**Calculated minimum direct gaps for crystals of space group P-4m2**

For 13 crystals of space group P-4m2, minimum direct gaps were calculated with G0W0@PBE, using ABINIT 10.8.3. The results are collected below. Before these calculations, the structures were relaxed with PBE. Mean atomic masses are taken from the formulas, not from the calculations.

| crystal | mean atomic mass (u) | minimum direct gap (eV) |
|---|---|---|
| ZrHfS4 | 66.3 | 1.6 |
| LaTaO4 | 64.0 | 3.9 |
| YTaN2F2 | 56.0 | 3.3 |
| ZrHfO4 | 55.6 | 5.9 |
| HfGeO4 | 52.5 | 1.9 |
| AlInP2 | 50.9 | 2.3 |
| LaNbO4 | 49.3 | 2.9 |
| YGaN2 | 46.7 | 2.3 |
| YNbO4 | 41.0 | 3.0 |
| MgZnS2 | 38.5 | 3.8 |
| ZrTiO4 | 33.8 | 3.9 |
| ScNbO4 | 33.6 | 3.1 |
| GaAlN2 | 31.2 | 3.8 |

Knowing the minimum direct gap of a crystal in this table says little about its mean atomic mass. Down the group, the minimum direct gap decreases steadily: ScNbO4 3.1 eV, YNbO4 3.0 eV, LaNbO4 2.9 eV.